The table below lists the mean nearest-neighbour distance, net spin moment per atom and density of 10 crystals that contain manganese, which we calculate with PBEsol in SIESTA 5.4.2. We take the mean atomic mass from the formula, not from the calculations.

| crystal | mean atomic mass (u) | mean nearest-neighbour distance (Å) | net moment per atom (μB) | density (g/cm³) |
|---|---|---|---|---|
| MnBi (NiAs type) | 132 | 2.8369 | 1.7 | 9.84 |
| MnRuSn4 (I422) | 105 | 2.7782 | 0.5 | 8.97 |
| MnPd3 (Cu3Au type) | 94 | 2.7240 | 1.1 | 10.87 |
| MnGa4 (Im-3m) | 67 | 2.4022 | 0.0 | 6.49 |
| KMnF3 (cubic perovskite) | 30 | 2.2549 | 0.0 | 3.47 |
| MnCoP (P-62m) | 48 | 2.2542 | 1.0 | 7.31 |
| MnF2 (P4_2/mnm) | 31 | 2.1042 | 1.7 | 3.94 |
| MgMnO2 (P3m1) | 28 | 2.0039 | 1.2 | 3.66 |
| MgMnO3 (cubic perovskite) | 25 | 1.9908 | 0.6 | 4.25 |
| MnO (I-4m2) | 35 | 1.9905 | 0.0 | 4.90 |

Across the table, net spin moment per atom and density vary without a clear pattern between them.